### Sheets that contain scandium: band gap and mean nearest-neighbour distance

The following table gathers 14 sheets that contain scandium. For each of them, the band gap and mean nearest-neighbour distance were obtained by calculation with LDA in SIESTA.

```
crystal	form	band gap (eV)	mean nearest-neighbour distance (Å)
ScGeBiTe4	single layer	0.93	2.931
ScInTe3	single layer	0.15	2.850
ScBiTeSe2	single layer	0.89	2.812
ScSbTe2S	3 layers	0.00	2.808
Sc2Te2Se	single layer	0.52	2.744
ScPd5I2	single layer	0.00	2.713
Sc2Pb2S5	single layer	0.43	2.669
Sc2TeSe2	single layer	0.92	2.659
Sc2Sn2S5	single layer	0.00	2.643
ScInSe3	single layer	1.27	2.642
Sc2Ge2S5	single layer	0.90	2.565
ScBiS3	single layer	1.94	2.522
Sc2ZnS4	single layer	0.00	2.378
ScNbBr2N2	single layer	0.70	2.236
```

Compare Sc2TeSe2 and Sc2Sn2S5, whose mean nearest-neighbour distance values, 2.659 Å and 2.643 Å, nearly coincide. The band gap is 0.92 eV for Sc2TeSe2 and 0.00 eV for Sc2Sn2S5, a clear difference. Between the mean nearest-neighbour distance and the band gap no clear relation can be seen in this table. Taking the 3 crystals that contain bismuth on their own, we find a mean band gap of 1.25 eV. For the remaining crystals the mean is 0.44 eV.